Crystals that contain lead, volume per atom and density

I ran rVV10 calculations in the unnamed plane-wave code on 15 crystals that contain lead to get their volume per atom and density. The table gives the results. Unlike the other columns, the mean atomic mass needs no calculation, since the formula fixes it.

```
crystal,mean atomic mass (u),volume per atom (Å³),density (g/cm³)
HfNiPbO4 (I4mm),72.6,13.110,9.199
Zr2AlRh4Pb (R-3m),103.5,17.501,9.824
ZnPb3O4 (P4/mmm),93.9,17.550,8.882
MgCdPb2O4 (I4mm),76.9,18.266,6.990
Ge2SnPbSe3S (Cm),92.5,26.457,5.807
TiPbCl6 (Pmma),58.5,26.667,3.641
HfPbCl6 (Pmma),74.8,27.677,4.488
GePb3Se4 (Pm),126.3,30.851,6.796
CdPbS2 (P-6m2),95.9,31.877,4.997
SnPb3Se4 (C2/m),132.0,31.956,6.860
SnPbTeSe (Pm),133.1,32.586,6.784
MgPbSe2 (P-6m2),97.4,33.660,4.803
ScPbPCl2 (P-6m2),70.8,34.217,3.436
PbBr2 (P6_3mc),122.3,35.508,5.721
SrPbPI (Pmm2),113.2,44.115,4.260
```

- As a rule, a higher density goes with a smaller volume per atom in this table.
- An exception I find is SnPbTeSe, whose density (6.784 g/cm³) is higher than that of TiPbCl6 (3.641 g/cm³) while its volume per atom (32.586 Å³) is larger than that of TiPbCl6 (26.667 Å³).
- SnPbTeSe is denser than TiPbCl6 despite its larger volume per atom, because its atoms weigh more on average (133.1 u against 58.5 u).
- I note that MgCdPb2O4 and SnPb3Se4 share nearly the same density (6.990 g/cm³, 6.860 g/cm³) but differ clearly in volume per atom (18.266 Å³, 31.956 Å³).
- For the 3 entries that contain chlorine, the mean density comes to 3.855 g/cm³, compared with 6.744 g/cm³ for all others.
- Of all entries, Zr2AlRh4Pb comes out with the highest density (9.824 g/cm³), while ScPbPCl2 has the lowest (3.436 g/cm³).